**Tabulated minimum direct gap and lattice parameter c for crystals of space group I4/mmm that contain nitrogen**

Calculated values of the minimum direct gap and lattice parameter c are given below for 6 crystals of space group I4/mmm that contain nitrogen. They were obtained with TPSS, using VASP 6.6.1.

```
crystal  minimum direct gap (eV)   c (Å)
Ba2ZnN2                     0.57  12.980
Sr2ZnN2                     0.75  12.857
Sc2GaN3                     0.55  13.261
Ba2BeN2                     0.89  12.168
Al2GaN3                     3.50  12.400
Ca2ZnN2                     0.97  12.604
```

In general, a larger lattice parameter c is accompanied by a smaller minimum direct gap, although the relation is not strict. Comparison of Al2GaN3 with Ba2BeN2 shows a departure from this pattern. The lattice parameter c of Al2GaN3 is larger (12.400 Å compared with 12.168 Å), whereas its minimum direct gap is larger (3.50 eV compared with 0.89 eV). Of all entries, the lattice parameter c of Sc2GaN3 is the largest, with 13.261 Å. The lattice parameter c of Ba2BeN2 is the smallest, with 12.168 Å. In the series Ca2ZnN2 12.604 Å, Sr2ZnN2 12.857 Å, Ba2ZnN2 12.980 Å, in which a single element is replaced by the next one down its group, the lattice parameter c rises at each step.